A table of computed lattice parameter a and shear modulus for crystals of space group Imm2 that contain phosphorus

Computed values of the lattice parameter a and shear modulus are given for 7 crystals of space group Imm2 that contain phosphorus. We used PBE within Quantum ESPRESSO 7.5.

```json
[
  {"crystal": "AlGaInP3", "a (Å)": 3.9907, "shear modulus (GPa)": 41.39},
  {"crystal": "AlGa2As2P", "a (Å)": 4.0032, "shear modulus (GPa)": 43.30},
  {"crystal": "TaNbP2", "a (Å)": 3.3220, "shear modulus (GPa)": 113.73},
  {"crystal": "Nb2AsP", "a (Å)": 3.3854, "shear modulus (GPa)": 100.21},
  {"crystal": "Al3As2P", "a (Å)": 4.0015, "shear modulus (GPa)": 42.24},
  {"crystal": "AlGa2P2N", "a (Å)": 3.6445, "shear modulus (GPa)": 58.87},
  {"crystal": "Al2B3PN4", "a (Å)": 2.9090, "shear modulus (GPa)": 171.39}
]
```

The lattice parameter a spans from 2.9090 Å for Al2B3PN4 to 4.0032 Å for AlGa2As2P. In most cases, the crystals with a larger lattice parameter a have a lower shear modulus.

An exception appears for AlGa2As2P and AlGaInP3. Their lattice parameters a are 4.0032 Å and 3.9907 Å, so the lattice parameter a of AlGa2As2P is larger. Their shear moduli are 43.30 GPa and 41.39 GPa, so the shear modulus of AlGa2As2P is higher. The 3 crystals that contain gallium have a mean lattice parameter a of 3.8795 Å. The remaining crystals average 3.4045 Å.